This memo reports maximum gap near the Fermi level and change in volume per atom for 12 point defects in crystals that contain tantalum. All values come from PBEsol calculations in the unnamed code.

| crystal | crystal structure | defect | max. gap near the Fermi level (eV) | change in volume (%) |
|---|---|---|---|---|
| TaInO4 | P2/c | 25% Zn | 3.65 | −1.53 |
| MgTaNbO6 | P-42_1m | Mo-doped, cell of 36 atoms | 1.87 | −0.47 |
| TaAlO4 | Pbcn | W-doped, cell of 48 atoms | 2.83 | −0.20 |
| GdTaO4 | C2/c | N-doped, cell of 24 atoms | 2.32 | 0.72 |
| Sr2TaAlO6 | Fm-3m | Ga-doped, cell of 40 atoms | 3.72 | 1.08 |
| LiTaO3 | R3c | In-doped, cell of 40 atoms | 3.46 | 1.44 |
| MgTa2O6 | Pmn2_1 | P-doped, cell of 36 atoms | 1.44 | 1.87 |
| TaBiO4 | P-1 | S-doped, cell of 24 atoms | 2.29 | 3.75 |
| Ta2O5 | Cmmm | 25% Bi | 0.93 | 4.07 |
| Ba2LaTaO6 | R-3 | Se-doped, cell of 30 atoms | 2.47 | 4.27 |
| ScTaO4 | P2/c | Ge-doped, cell of 24 atoms | 1.54 | 5.38 |
| YTaO4 | C2/c | Ba-doped, cell of 24 atoms | 3.91 | 5.88 |

The maximum gap near the Fermi level ranges from 0.93 eV for Ta2O5 with 25% Bi up to 3.91 eV for Ba-doped YTaO4. We see no clear trend linking the change in volume per atom to the maximum gap near the Fermi level in these data.